This table covers 10 crystals that contain oxygen. It shows the minimum optical phonon frequency, maximum zone-centre phonon frequency without LO shift and density of each. The values were computed with PET-MAD-S 1.6, using UPET 0.3.1.

| crystal | min. optical phonon at Γ (cm⁻¹) | max. phonon at Γ, no LO shift (cm⁻¹) | density (g/cm³) |
|---|---|---|---|
| Si3GeO8 (Cmmm) | 217.57 | 912.7 | 4.83 |
| TiGeO4 (Cmmm) | 118.44 | 810.1 | 5.17 |
| Al2InCuO4 (P-6m2) | 64.30 | 773.5 | 5.66 |
| Si2SnO6 (C2) | 112.23 | 1065.4 | 3.51 |
| PbZrO3 (Amm2) | −70.83 | 557.1 | 7.86 |
| Ta2NbAsO10 (Amm2) | 51.28 | 1025.4 | 5.14 |
| Ti2WMoO8 (Cm) | 119.03 | 831.4 | 5.71 |
| W2SO9 (P4/mmm) | −707.01 | 1018.8 | 6.07 |
| SnPbO3 (cubic perovskite) | −112.33 | 678.7 | 9.14 |
| HfWO5 (Pmm2) | −134.10 | 929.0 | 7.44 |

Crystals with a higher density mostly have a lower minimum optical phonon frequency. This is a tendency, not a strict rule. Ti2WMoO8 and Ta2NbAsO10 go against this tendency. Ti2WMoO8 has the higher density, 5.71 g/cm³ against 5.14 g/cm³. Yet its minimum optical phonon frequency is higher, 119.03 cm⁻¹ against 51.28 cm⁻¹. Another exception follows from PbZrO3 and W2SO9. For PbZrO3, the density is 7.86 g/cm³. For W2SO9, it is 6.07 g/cm³. So PbZrO3 has the higher density. The minimum optical phonon frequency of PbZrO3, however, is higher: −70.83 cm⁻¹ against −707.01 cm⁻¹. SnPbO3 has the highest density in the table, at 9.14 g/cm³. Si2SnO6 has the lowest, at 3.51 g/cm³. Negative entries in the phonon table are imaginary frequencies. Such a frequency shows that the crystal is not stable in the given structure.